Calculations with PBEsol, run in the unnamed code, supplied the minimum optical phonon frequency and longitudinal speed of sound of the 10 crystals that contain molybdenum collected in the table below.

| crystal | min. optical phonon at Γ (cm⁻¹) | longitudinal speed of sound (km/s) |
|---|---|---|
| Ta2NbWMo2 (Cmm2) | 58 | 5.0 |
| Ti2TaMoSi4 (Pmm2) | 82 | 6.0 |
| WMoC (R3m) | 146 | 6.2 |
| NbMo2 (P-3m1) | 204 | 6.2 |
| TaWMoP3 (R3) | 151 | 6.3 |
| TaMoN2 (P-6) | 140 | 6.5 |
| Ti2VMoN2 (Imm2) | 157 | 7.3 |
| TaMo2CN2 (P3m1) | 148 | 7.7 |
| WMo3N4 (P6_3mc) | 17 | 7.8 |
| Ti2MoN3 (I4/mmm) | 100 | 8.7 |

At one end of the range stands Ti2MoN3, whose longitudinal speed of sound of 8.7 km/s is the highest here. At the other end is Ta2NbWMo2, with 5.0 km/s. The minimum optical phonon frequency and the longitudinal speed of sound show no clear connection in this table. Averaged over the 5 crystals that contain nitrogen, the longitudinal speed of sound comes to 7.6 km/s. The remaining crystals average 5.9 km/s. It is worth keeping in mind that such calculations do not reveal whether every one of these crystals can be synthesised. Some are known only as theoretical structures.